Below are 6 elemental crystals, each with its bulk modulus and density of states at the Fermi level as calculated with r2SCAN in GPAW 26.7.0.

| crystal | bulk modulus (GPa) | DOS at the Fermi level (states/eV per atom) |
|---|---|---|
| Ti (bcc) | 102.3 | 2.1 |
| Ag (fcc) | 103.3 | 0.3 |
| Cu (fcc) | 161.9 | 0.3 |
| Nb (bcc) | 173.7 | 1.4 |
| Mo (bcc) | 269.6 | 0.6 |
| W (bcc) | 312.2 | 0.4 |

The bulk modulus hardly separates Ti (102.3 GPa) from Ag (103.3 GPa), while the density of states at the Fermi level does: 2.1 states/eV per atom against 0.3 states/eV per atom. The density of states at the Fermi level does not follow the bulk modulus in any clear way here.